Below are the calculated volume per atom and effective hole mass of 9 crystals that contain antimony. All values were obtained with r2SCAN in VASP 6.6.1.

```
crystal                volume per atom (Å³)  hole mass (mₑ)
LaSc2SbO6 (R32)                        13.1           1.682
TaNb2SbO10 (Pm)                        13.8           1.878
TaBi2SbO8 (P2/c)                       15.8           0.950
ZrIrSb (half-Heusler)                  21.2           0.339
Al6Sb2As3P (Pm)                        24.5           0.259
AlGa2SbAs2 (Pm)                        24.8           0.134
Al5In3Sb3As2P3 (Pm)                    26.1           0.207
AlGa2Sb2As (Imm2)                      26.9           0.112
K3Sb2Cl9 (P321)                        32.3           0.806
```

At 32.3 Å³, the volume per atom of K3Sb2Cl9 is the largest in the set. That of LaSc2SbO6, 13.1 Å³, is the smallest. Across the table, the effective hole mass generally falls as the volume per atom rises. The tendency does not hold for K3Sb2Cl9 and AlGa2SbAs2. The volume per atom of K3Sb2Cl9 is larger, 32.3 Å³ against 24.8 Å³, but its effective hole mass, 0.806 mₑ, is larger than that of AlGa2SbAs2, 0.134 mₑ. Averaged over the 3 crystals that contain oxygen, the volume per atom is 14.2 Å³, against 26.0 Å³ for the rest.